This table holds calculated maximum shift of a host atom and gap between filled and empty levels for 14 oxygen interstitials in crystals that contain phosphorus. The calculations used PBEsol and were run in VASP.

```
crystal      crystal structure                                                                   defect  max. shift of a host atom (Å)  gap between filled and empty levels (eV)
In3AsPN                   Imm2                                         O interstitial, cell of 31 atoms                           0.62                                     0.000
Al3In2Sb3P2                R3m                                         O interstitial, cell of 31 atoms                           0.48                                     0.000
GaIn2As2P                P-4m2                                         O interstitial, cell of 25 atoms                           0.45                                     0.210
Al3SbAsP                  P3m1                                         O interstitial, cell of 25 atoms                           0.41                                     0.251
Al3BAs2P2                 P3m1                                         O interstitial, cell of 33 atoms                           0.49                                     0.451
B3P2N                     Imm2                                         O interstitial, cell of 31 atoms                           0.56                                     0.555
GaIn3P4                  P-43m                                         O interstitial, cell of 33 atoms                           0.48                                     0.794
Al2InAsP2                 P3m1                                         O interstitial, cell of 25 atoms                           0.40                                     1.085
MgSiP2O8                  Amm2                                         O interstitial, cell of 25 atoms                           0.22                                     1.169
AlP                       Imm2  O interstitial, −1% biaxial strain in the (110) plane, cell of 33 atoms                           0.46                                     1.211
GaP                zinc blende                                         O interstitial, cell of 33 atoms                           0.47                                     1.279
AlGa2P3                  I-4m2                                         O interstitial, cell of 31 atoms                           0.44                                     1.480
Al2AsPO8                   I-4                                         O interstitial, cell of 25 atoms                           1.26                                     3.250
LuPO4                 I4_1/amd                                         O interstitial, cell of 37 atoms                           0.78                                     4.260
```

The gap between filled and empty levels does not follow the maximum shift of a host atom in any clear way here. The mean gap between filled and empty levels is 2.893 eV for the 3 crystals that contain oxygen and 0.665 eV for all other crystals in the table.